For 14 crystals of four elements, the table gives the longitudinal speed of sound, elastic constant C13 and volume per atom as calculated with PET-OMat-S. The calculations were run in UPET 0.3.1.

\begin{tabular}{lrrrr}
\hline
crystal & structure & longitudinal speed of sound (km/s) & C13 (GPa) & volume per atom (Å³) \\
\hline
Y2Pd2SiTe & R3m & 4.4 & 53 & 22.88 \\
GdCoAgB2 & I-4m2 & 5.1 & 101 & 13.02 \\
NaAlHg2S4 & I-42m & 3.6 & 40 & 25.05 \\
TiNbWC2 & R3m & 6.5 & 151 & 12.27 \\
Al3CuAs2Se2 & P-4m2 & 5.2 & 50 & 22.84 \\
K3TaBi2O9 & P4/mmm & 5.7 & 17 & 14.75 \\
KLiMnS2 & I-4m2 & 4.1 & 13 & 22.03 \\
ZnCd2Hg3Te6 & P3m1 & 2.9 & 20 & 35.52 \\
Ba2TiSnO6 & P4mm & 6.1 & 76 & 14.11 \\
GePbTeS & R3m & 2.8 & 20 & 28.18 \\
ZrCoRuSi2 & I-4m2 & 6.5 & 118 & 14.72 \\
HfNbRu4Si4 & P4/mmm & 5.7 & 161 & 15.33 \\
HfTa3Al2C2 & P3m1 & 5.4 & 113 & 15.02 \\
Ti2NbC2N & I4mm & 9.0 & 132 & 10.49 \\
\hline
\end{tabular}

Of the crystals in the table, HfNbRu4Si4 has the highest elastic constant C13, at 161 GPa, and KLiMnS2 has the lowest, at 13 GPa. Across most of the table, the crystals with a higher longitudinal speed of sound are also the ones with a higher elastic constant C13. One exception is K3TaBi2O9 compared with Y2Pd2SiTe: its longitudinal speed of sound is higher, 5.7 km/s against 4.4 km/s, but its elastic constant C13 of 17 GPa is lower than the 53 GPa of Y2Pd2SiTe. Among the crystals, 3 contain niobium. Their mean elastic constant C13 is 148 GPa, compared with 56 GPa for the remaining ones. Not every crystal considered here is necessarily one that can be made, and calculations like these do not settle the question. Some exist only on paper.